Films with (010) faces: surface energy, work function and density of states near the Fermi level

The following table collects calculated surface energy, work function and density of states near the Fermi level for 8 films with (010) faces. We obtain them with PBE in VASP 6.6.1.

| crystal | crystal structure | film | surface energy (J/m²) | work function (eV) | DOS within 0.2 eV of the Fermi level (states/eV per atom) |
|---|---|---|---|---|---|
| RhRu3(010) | Pmmn | 8.6 Å | 2.5 | 5.1 | 1.334 |
| NiPtRu2(010) | C2/m | 8.1 Å | 2.4 | 4.8 | 1.725 |
| AgW2(010) | Fmmm | 6.6 Å | 2.1 | 4.6 | 0.821 |
| MnCoP(010) | Pnma | 6.9 Å | 2.1 | 4.5 | 0.678 |
| HfTa2NbO8(010) | Imm2 | 7.0 Å | 0.7 | 4.4 | 0.334 |
| Nb5VN3(010) | Cm | 4.6 Å | 2.6 | 3.4 | 0.792 |
| ZrSi(010) | Cmcm | 14.9 Å | 2.0 | 3.2 | 0.689 |
| Ti5C2N3(010) | Immm | 4.3 Å | 1.5 | 3.1 | 0.416 |

Crystals with a larger work function mostly have a higher density of states near the Fermi level as well. The tendency does not hold for MnCoP(010) and Nb5VN3(010). Although MnCoP(010) has a larger work function (4.5 eV against 3.4 eV), its density of states near the Fermi level is lower than that of Nb5VN3(010) (0.678 states/eV per atom against 0.792 states/eV per atom). HfTa2NbO8(010) and ZrSi(010) also break the tendency: HfTa2NbO8(010) has the larger work function, 4.4 eV against 3.2 eV, but its density of states near the Fermi level of 0.334 states/eV per atom is lower than the 0.689 states/eV per atom of ZrSi(010).